# Computed band gap and mean nearest-neighbour distance, films that contain thallium

Listed below are 6 films that contain thallium with their band gap and mean nearest-neighbour distance. All values were calculated with LDA, using SIESTA.

```
crystal        crystal structure                     film  band gap (eV)  mean nearest-neighbour distance (Å)
Tl3Cd2(0001)                   –  14 Å, Cd at the surface            0.0                                 3.17
In2Tl3(0001)                   –  14 Å, In at the surface            0.0                                 3.24
Al2Tl3(0001)                   –  14 Å, Al at the surface            0.0                                 3.08
VTlC2(11-20)                 R3m                    3.5 Å            0.2                                 1.89
CsTl2I3(110)                   –  10 Å, Tl at the surface            1.7                                 3.56
NaTlF2(11-20)               R-3m                    7.0 Å            2.8                                 2.27
```

There is no clear relation between the band gap and the mean nearest-neighbour distance in this table.